Films with (001) faces: mean nearest-neighbour distance and work function

I ran r2SCAN calculations in VASP for 18 films with (001) faces, and the table collects the resulting mean nearest-neighbour distance and work function.

```
crystal        crystal structure    film  mean nearest-neighbour distance (Å)  work function (eV)
CoNiSi2(001)                P2_1  13.3 Å                                2.296                4.83
NiGe(001)                   Pnma   5.7 Å                                2.323                4.48
LaC2(001)                 I4/mmm  13.1 Å                                1.714                3.84
IrSi(001)                  P2_13   9.5 Å                                2.420                4.72
Ti2VN3(001)               I4/mmm  12.5 Å                                2.038                3.02
Ti2N(001)                 rutile   6.0 Å                                1.974                3.07
In(001)                   I4/mmm  11.3 Å                                3.326                4.10
TiSi(001)                   Pnma   7.4 Å                                2.450                4.11
YS(001)                rock salt  10.9 Å                                2.741                2.34
TiNbSi4(001)                C2/m   7.2 Å                                2.457                4.41
HfMo2Si6(001)               C222  19.5 Å                                2.533                4.16
SrSi2(001)                P4_132   8.2 Å                                2.596                3.58
Cd(001)                   I4/mmm  13.0 Å                                2.955                3.78
HfPdSi(001)                 Pnma   7.5 Å                                2.555                3.88
CuP2(001)                 P2_1/c   3.4 Å                                2.157                5.38
HfTa2Ge6(001)               C222  13.7 Å                                2.667                4.27
LuBi(001)              rock salt  12.3 Å                                3.065                3.93
Ti3CN2(001)               I4/mmm  12.7 Å                                2.093                2.88
```

Looking at the work function, the range runs from 2.34 eV for YS(001) up to 5.38 eV for CuP2(001). For these crystals, knowing the mean nearest-neighbour distance does not help much in guessing the work function. Averaged over the 3 entries that contain nitrogen, the work function is 2.99 eV, compared with 4.12 eV for the remaining ones.